**Band gaps of crystals that contain cadmium**

For 14 crystals that contain cadmium we calculated the band gaps with G0W0@PBE, using VASP 6.6.1. The results are collected in the table below. The structures used here were first relaxed with PBE. The tabulated values were then calculated on those fixed structures. Unlike the other columns, the mean atomic mass needs no calculation, since the formula alone determines it.

| crystal | structure | mean atomic mass (u) | band gap (eV) |
|---|---|---|---|
| RbCdF3 | cubic perovskite | 51 | 5.963 |
| MgCdSeS | Pmm2 | 62 | 2.615 |
| HfAl2CdO6 | P-3m1 | 44 | 3.328 |
| CdSe | zinc blende | 96 | 1.114 |
| CdHClO | P6_3mc | 41 | 4.248 |
| KCdCl3 | cubic perovskite | 52 | 3.576 |
| MgCdTeS | P3m1 | 74 | 1.638 |
| CdSe | wurtzite | 96 | 1.146 |
| CdF2 | fluorite | 50 | 5.170 |
| CdSnF6 | R-3 | 43 | 7.127 |
| LiCdF3 | cubic perovskite | 35 | 5.425 |
| Mg2ZnCdO4 | P3m1 | 36 | 1.765 |
| Cd2SeS | P3m1 | 84 | 1.364 |
| CdAs2O6 | P-31m | 40 | 3.631 |

The largest band gap in the table belongs to CdSnF6, and the smallest band gap belongs to CdSe (zinc blende). In most rows, a higher mean atomic mass is paired with a smaller band gap. Treat this as a tendency, not a rule.

When RbCdF3 and Mg2ZnCdO4 are compared, the tendency is reversed: RbCdF3 has the higher mean atomic mass, 51 u against 36 u, yet its band gap is larger, 5.963 eV against 1.765 eV. The 4 crystals that contain fluorine have a mean band gap of 5.921 eV. The others average 2.442 eV.

Whether all of these crystals can be made is not something these calculations show, and a few exist only on paper.